For 16 crystals that contain manganese, the table gives the degree of spin polarisation near the Fermi level and volume per atom. These are calculated values, obtained with PBEsol in SIESTA 5.4.2.

| crystal | structure | degree of spin polarisation (%) | volume per atom (Å³) |
|---|---|---|---|
| MnNiSb | half-Heusler | 98.2 | 16.6 |
| MnCo | CsCl type | 82.0 | 11.1 |
| SrMnAgAs2 | I-4m2 | 70.4 | 21.1 |
| Mn3Zn2Ag | Cmmm | 63.8 | 13.7 |
| MnFePd2 | I-4m2 | 57.3 | 13.8 |
| MnCuSe2 | P3m1 | 56.9 | 22.0 |
| MnFeNiPd | P4mm | 54.6 | 12.5 |
| Mn3NiPdPt | Pmm2 | 39.7 | 13.7 |
| Mn6AlBSb | P-6 | 31.6 | 12.1 |
| Mn2PdPt | C2/m | 29.8 | 14.5 |
| MnFeSn4 | I422 | 20.9 | 18.8 |
| LaMnZn2 | P4/mmm | 14.9 | 18.1 |
| Mn6ZnAgN2 | P4/mmm | 5.4 | 11.0 |
| MnRhBiAs | P3m1 | 0.8 | 19.2 |
| MnAlCu2 | Heusler | 0.3 | 12.6 |
| MnAu2 | I4/mmm | 0.2 | 16.2 |

Of all the crystals in the table, MnCuSe2 has the largest volume per atom, 22.0 Å³, and Mn6ZnAgN2 the smallest, 11.0 Å³. If we sort the crystals by volume per atom, their degree of spin polarisation near the Fermi level follows no clear pattern. With volumes per atom of 12.5 Å³ and 12.6 Å³, MnFeNiPd and MnAlCu2 are almost alike in this respect, yet the degree of spin polarisation near the Fermi level is 54.6 % for the one and 0.3 % for the other.